We calculated the mean nearest-neighbour distance, Fermi velocity and density of 12 crystals of space group P-3m1 with PBE, using Quantum ESPRESSO 7.5. The results are given in the table. Mean atomic masses are taken from the formulas, not from the calculations.

| crystal | mean nearest-neighbour distance (Å) | mean Fermi velocity (×10⁵ m/s) | density (g/cm³) | mean atomic mass (u) |
|---|---|---|---|---|
| ZrWN2 | 2.2271 | 3.76 | 11.2 | 75.8 |
| Hf2CO | 2.2817 | 3.81 | 12.9 | 96.2 |
| Hf2PC | 2.4164 | 3.38 | 10.9 | 100.0 |
| CoNiAs2 | 2.4237 | 4.39 | 7.8 | 66.9 |
| SnP | 2.4447 | 4.57 | 4.7 | 74.8 |
| Al2Co | 2.4571 | 4.75 | 4.6 | 37.6 |
| SiSn | 2.5707 | 4.27 | 4.4 | 73.4 |
| Al2Cu | 2.5716 | 10.12 | 4.4 | 39.2 |
| ZnPtSe2 | 2.6599 | 5.12 | 8.8 | 104.6 |
| WMo2 | 2.7406 | 7.47 | 13.1 | 125.2 |
| TaSn | 2.7779 | 3.78 | 10.0 | 149.8 |
| InAg2Au | 2.9164 | 10.51 | 11.4 | 131.9 |

In general, a higher density goes with a higher mean atomic mass, with some exceptions. Compare Hf2CO and TaSn. The density is 12.9 g/cm³ for Hf2CO and 10.0 g/cm³ for TaSn. The mean atomic mass of Hf2CO, 96.2 u, is nevertheless lower than that of TaSn, 149.8 u. TaSn is less dense than Hf2CO despite its heavier atoms, because each atom takes up more room, at 24.81 Å³ against 12.35 Å³.